The table below lists the band gap, maximum zone-centre phonon frequency without LO shift and mean nearest-neighbour distance of 8 crystals that contain silicon. I calculated all values with optB86b-vdW in VASP 6.6.1.

```json
[
  {"crystal": "HfNiSi", "structure": "half-Heusler", "band gap (eV)": 0.69, "max. phonon at Γ, no LO shift (cm⁻¹)": 305, "mean nearest-neighbour distance (Å)": 2.49},
  {"crystal": "Pd2Si", "structure": "antifluorite", "band gap (eV)": 0.00, "max. phonon at Γ, no LO shift (cm⁻¹)": 316, "mean nearest-neighbour distance (Å)": 2.47},
  {"crystal": "Pt2Si", "structure": "antifluorite", "band gap (eV)": 0.00, "max. phonon at Γ, no LO shift (cm⁻¹)": 324, "mean nearest-neighbour distance (Å)": 2.48},
  {"crystal": "TiSi", "structure": "Cmmm", "band gap (eV)": 0.00, "max. phonon at Γ, no LO shift (cm⁻¹)": 359, "mean nearest-neighbour distance (Å)": 2.63},
  {"crystal": "SiSn", "structure": "Pmma", "band gap (eV)": 0.00, "max. phonon at Γ, no LO shift (cm⁻¹)": 392, "mean nearest-neighbour distance (Å)": 2.52},
  {"crystal": "SiSn3C4", "structure": "P-43m", "band gap (eV)": 1.61, "max. phonon at Γ, no LO shift (cm⁻¹)": 682, "mean nearest-neighbour distance (Å)": 2.03},
  {"crystal": "Ca2SiO4", "structure": "I4/mmm", "band gap (eV)": 4.35, "max. phonon at Γ, no LO shift (cm⁻¹)": 735, "mean nearest-neighbour distance (Å)": 1.95},
  {"crystal": "ZrSiO4", "structure": "F-43m", "band gap (eV)": 4.65, "max. phonon at Γ, no LO shift (cm⁻¹)": 1043, "mean nearest-neighbour distance (Å)": 1.69}
]
```

Crystals with a larger band gap mostly have a smaller mean nearest-neighbour distance. HfNiSi and Pd2Si go against this: with 0.69 eV against 0.00 eV, HfNiSi has the larger band gap, while its mean nearest-neighbour distance (2.49 Å) is larger than that of Pd2Si (2.47 Å).